# Computed ionisation energy and minimum direct gap of films with (11-20) faces

The table lists ionisation energy and minimum direct gap for 6 films with (11-20) faces. I calculated every value with WC, running GPAW. Before these calculations, I relaxed the structures with HSE06.

```
crystal           crystal structure    film  ionisation energy (eV)  minimum direct gap (eV)
MgZn2P2(11-20)                P-3m1   9.8 Å                    4.62                    0.654
MgSnPbSe3(11-20)               P3m1   4.1 Å                    5.09                    1.998
AlBPN(11-20)                   P3m1   6.3 Å                    5.32                    1.859
CsIBr2(11-20)                  R-3m   6.4 Å                    6.21                    2.248
GaBiTeO6(11-20)                P312  10.4 Å                    6.95                    2.316
GaSiO3(11-20)                 P-31m   7.0 Å                    7.26                    3.190
```

Crystals with a higher ionisation energy mostly have a larger minimum direct gap as well, though not in every case. AlBPN(11-20) and MgSnPbSe3(11-20) go the other way. The ionisation energy is 5.32 eV for AlBPN(11-20) and 5.09 eV for MgSnPbSe3(11-20), so higher for AlBPN(11-20), but the minimum direct gap of AlBPN(11-20) is smaller, 1.859 eV against 1.998 eV. Looking at ionisation energy, GaSiO3(11-20) comes out highest at 7.26 eV and MgZn2P2(11-20) lowest at 4.62 eV.